Crystals of space group Pbam: volume per atom, density, Young's modulus and bulk modulus

For 11 crystals of space group Pbam I calculated the volume per atom, density, Young's modulus and bulk modulus with MACE-MPA-0, using MACE, and collected the results below.

| crystal | volume per atom (Å³) | density (g/cm³) | Young's modulus (GPa) | bulk modulus (GPa) |
|---|---|---|---|---|
| Nb2Se5 | 29.761 | 4.6 | 15.4 | 7.26 |
| Al2Ga2Bi2S9 | 23.612 | 4.2 | 52.9 | 30.56 |
| Nb2O5 | 17.719 | 3.6 | 51.3 | 36.74 |
| Ba2SnO4 | 17.687 | 6.1 | 93.0 | 78.94 |
| HfCd2O4 | 13.595 | 8.2 | 110.0 | 86.73 |
| Ca2PbO4 | 14.309 | 5.8 | 133.3 | 107.41 |
| Ca2SnO4 | 13.505 | 4.6 | 155.7 | 118.45 |
| Ca2GeO4 | 12.275 | 4.2 | 172.8 | 123.66 |
| Cd2SnO4 | 13.202 | 7.3 | 119.0 | 135.61 |
| Zn2SnO4 | 12.103 | 6.1 | 151.6 | 148.60 |
| Zn2SiO4 | 9.533 | 5.5 | 162.1 | 173.88 |

Ca2GeO4 has the highest Young's modulus in the table at 172.8 GPa, and Nb2Se5 the lowest at 15.4 GPa. There is a rough inverse trend. A larger volume per atom usually comes with a lower Young's modulus. Al2Ga2Bi2S9 and Nb2O5 go against this. Al2Ga2Bi2S9 has the larger volume per atom of the two (23.612 Å³ against 17.719 Å³), yet its Young's modulus is higher: 52.9 GPa against 51.3 GPa. Down one group: Ca2GeO4 172.8 GPa, Ca2SnO4 155.7 GPa, Ca2PbO4 133.3 GPa. The Young's modulus decreases at each step. 3 of the crystals contain calcium. Their Young's modulus averages 153.9 GPa, while the others come to 94.4 GPa.